Calculated minimum direct gap, electron affinity and ionisation energy are given for 17 films that contain oxygen. The calculations were done with PBEsol+D3 in SIESTA 5.4.2. Before these calculations, the structures had been relaxed with PBEsol.

```
crystal           crystal structure                     film  minimum direct gap (eV)  electron affinity (eV)  ionisation energy (eV)
SiO2(0001)                   P3_221                    7.3 Å                    3.728                     4.9                    8.56
SiGeO4(001)                  P2_1/c                    9.4 Å                    2.470                     4.6                    7.07
Al2O3(11-20)                   R-3c                    9.5 Å                    3.208                     3.8                    7.02
GaInO3(100)                    C2/m                   12.7 Å                    1.760                     5.0                    6.69
CdSe2O5(001)                   C2/c                   13.1 Å                    3.110                     3.6                    6.56
AlInO3(11-20)                   R3c                    5.2 Å                    1.673                     4.8                    6.47
ZnGeO3(11-20)                   R3c                    5.0 Å                    1.293                     5.2                    6.45
GaBiO3(11-20)                   R3c                    8.3 Å                    2.260                     4.1                    6.37
KBrO3(11-20)                      –   12 Å, O at the surface                    3.885                     2.4                    6.31
LaGaO3(11-20)                  R-3c                   11.1 Å                    2.744                     3.5                    6.23
K2SBr2O5(11-20)                   –   12 Å, S at the surface                    3.227                     3.1                    6.17
LiAlO2(001)                P4_12_12                    4.7 Å                    3.541                     2.6                    6.16
MgZn5O6(10-10)                 P31m                    9.7 Å                    1.742                     4.3                    6.06
K2SeBr2O5(11-20)                  –  12 Å, Se at the surface                    2.355                     3.4                    5.67
Na2ZnSnO4(010)                 C2/m                    6.3 Å                    1.497                     3.5                    4.85
MgZnO2(10-10)                  R-3m                    5.2 Å                    0.705                     3.2                    3.89
La2SO2(11-20)                 P-3m1                    6.0 Å                    2.452                     1.5                    3.79
```

At the top of the range in electron affinity stands ZnGeO3(11-20), with 5.2 eV. At the bottom stands La2SO2(11-20), with 1.5 eV. Crystals with a higher ionisation energy mostly have a larger electron affinity as well. This is a tendency, not a strict rule. Against this tendency, the electron affinity of KBrO3(11-20) (2.4 eV) is smaller than that of Na2ZnSnO4(010) (3.5 eV), although KBrO3(11-20) has a higher ionisation energy (6.31 eV against 4.85 eV).